**Table of band gaps for crystals of four elements**

This table holds calculated band gaps for 9 crystals of four elements. The calculations used PBEsol+U and were run in SIESTA 5.4.2. For the structures, I used the result of a relaxation with PBE done before these runs. The mean atomic mass is fixed by the formula of each crystal, so it is not an output of the calculations.

| crystal | structure | mean atomic mass (u) | band gap (eV) |
|---|---|---|---|
| KLaZr2O6 | Fm-3m | 45.6 | 2.4 |
| KLaSn2O6 | Fm-3m | 51.1 | 0.7 |
| Li8TiGeO8 | Amm2 | 16.9 | 4.3 |
| KLaTi2O6 | Fm-3m | 37.0 | 2.0 |
| Ti2SnPb3O9 | P4mm | 65.3 | 1.0 |
| SrSn2PbO6 | Pmm2 | 62.8 | 0.6 |
| Ca2TiGeO6 | R3 | 29.7 | 3.3 |
| Mg2SiGeO6 | R3 | 24.5 | 4.2 |
| TiSnPb2O6 | R3m | 67.7 | 2.4 |

Where the band gap is larger, the mean atomic mass is mostly lower. An exception to this is TiSnPb2O6. Its band gap (2.4 eV) is larger than that of KLaSn2O6 (0.7 eV), yet its mean atomic mass (67.7 u) is higher than the 51.1 u of KLaSn2O6.